## Crystals with the cubic perovskite structure, band gaps

This table holds the calculated band gaps of 7 crystals with the cubic perovskite structure. The calculations were done in the unnamed code at the HSE06+SOC level. The mean atomic mass is taken from the formula of each crystal rather than from the calculations.

| crystal | band gap (eV) | mean atomic mass (u) |
|---|---|---|
| RbZnF3 | 6.31 | 41.6 |
| LaAlO3 | 4.81 | 42.8 |
| BaZrO3 | 4.69 | 55.3 |
| CsCdCl3 | 3.18 | 70.3 |
| CsPbF3 | 2.52 | 79.4 |
| CsPbCl3 | 1.31 | 89.3 |
| CsPbI3 | 0.44 | 144.2 |

Here the mean atomic mass and the band gap put the crystals in exactly opposite orders. Among the entries, 4 crystals contain caesium. Their band gap averages 1.86 eV, and that of the other crystals 5.27 eV. Looking at the band gap column, the values range from 0.44 eV for CsPbI3 up to 6.31 eV for RbZnF3.